## Mean nearest-neighbour distance, density and band gap of crystals of two elements

The following table covers 11 crystals of two elements and gives their mean nearest-neighbour distance, density and band gap as calculated with AM05 in ABINIT. We take the mean atomic mass from the formula. It is not a calculation result.

```
crystal	mean nearest-neighbour distance (Å)	density (g/cm³)	mean atomic mass (u)	band gap (eV)
TaP (WC type)	2.5143	11.4	106	0.00
InN (wurtzite)	2.1598	6.9	64	0.00
MoP (WC type)	2.4349	7.5	63	0.00
NbP (WC type)	2.5196	6.6	62	0.00
ZrN (NiAs type)	2.2744	7.4	53	0.00
SrO (rock salt)	2.5683	5.1	52	3.27
MgSe (rock salt)	2.7306	4.2	52	1.79
GeC (zinc blende)	1.9756	5.9	42	1.57
MgS (rock salt)	2.5959	2.7	28	2.77
CaH2 (fluorite)	2.3355	1.8	14	0.00
BN (NiAs type)	1.7465	3.9	12	1.62
```

The density ranges from 1.8 g/cm³ for CaH2 up to 11.4 g/cm³ for TaP. Crystals with a higher density mostly have a higher mean atomic mass as well.

Compare GeC and MgSe. The density of GeC is higher, 5.9 g/cm³ against 4.2 g/cm³, yet its mean atomic mass of 42 u is lower than the 52 u of MgSe. The larger volume per atom of MgSe explains why it is less dense than GeC despite its heavier atoms. Each atom of MgSe occupies 20.36 Å³, compared with 11.87 Å³ in GeC, and density is mean atomic mass divided by volume per atom. Splitting the table, the 3 crystals that contain phosphorus give a mean density of 8.5 g/cm³, the remaining ones 4.7 g/cm³.